Single layers and their band gap, mean nearest-neighbour distance and electron affinity

The table below lists the band gap, mean nearest-neighbour distance and electron affinity of 19 single layers, as calculated with r2SCAN+D3(BJ) in VASP 6.6.1.

\begin{tabular}{lrrr}
\hline
crystal & band gap (eV) & mean nearest-neighbour distance (Å) & electron affinity (eV) \\
\hline
Hf3Te2Se3S & 0.341 & 2.6653 & 4.75 \\
TiCl3 & 0.621 & 2.4186 & 5.05 \\
As2Te3 & 0.680 & 2.6980 & 4.14 \\
TiZnAs2S8 & 0.695 & 2.1978 & 5.51 \\
HfSnS4 & 0.715 & 2.5435 & 6.19 \\
ZrHfSe3S & 0.874 & 2.6088 & 5.18 \\
ZrHfTiS6 & 1.071 & 2.4695 & 5.47 \\
PtSnS4 & 1.452 & 2.4228 & 4.92 \\
NbSeSBr2 & 1.481 & 2.4600 & 4.32 \\
Sn3Se3S2O & 1.543 & 2.4155 & 4.93 \\
Pt2Se3S & 1.647 & 2.4515 & 4.42 \\
GeP & 1.992 & 2.3339 & 3.92 \\
SiP & 2.158 & 2.2573 & 3.88 \\
ZrNCl & 2.206 & 2.3377 & 4.71 \\
AuBr & 2.340 & 2.4834 & 3.21 \\
Ga2SeS & 2.680 & 2.3933 & 3.51 \\
Cd2I3Cl & 2.704 & 2.8738 & 3.92 \\
Mg4I5Br3 & 4.370 & 2.7808 & 2.40 \\
As2O3 & 4.476 & 1.7815 & 1.81 \\
\hline
\end{tabular}

As a rule, those crystals whose electron affinity is larger have a band gap that is smaller. Not every crystal fits. Sn3Se3S2O has a larger electron affinity than As2Te3 (4.93 eV against 4.14 eV), but a larger band gap (1.543 eV against 0.680 eV). The same irregularity appears in the comparison of ZrHfTiS6 with Hf3Te2Se3S, where ZrHfTiS6 combines the larger electron affinity (5.47 eV, against 4.75 eV) with a band gap that is larger (1.071 eV, against 0.341 eV). Of all the entries, HfSnS4 shows the largest electron affinity (6.19 eV) and As2O3 the smallest (1.81 eV). A similar electron affinity does not imply a similar band gap: Hf3Te2Se3S and ZrNCl have electron affinities of 4.75 eV and 4.71 eV but band gaps of 0.341 eV and 2.206 eV. Averaged over the 4 crystals that contain hafnium, the electron affinity is 5.40 eV. For the remaining crystals the average is 4.04 eV.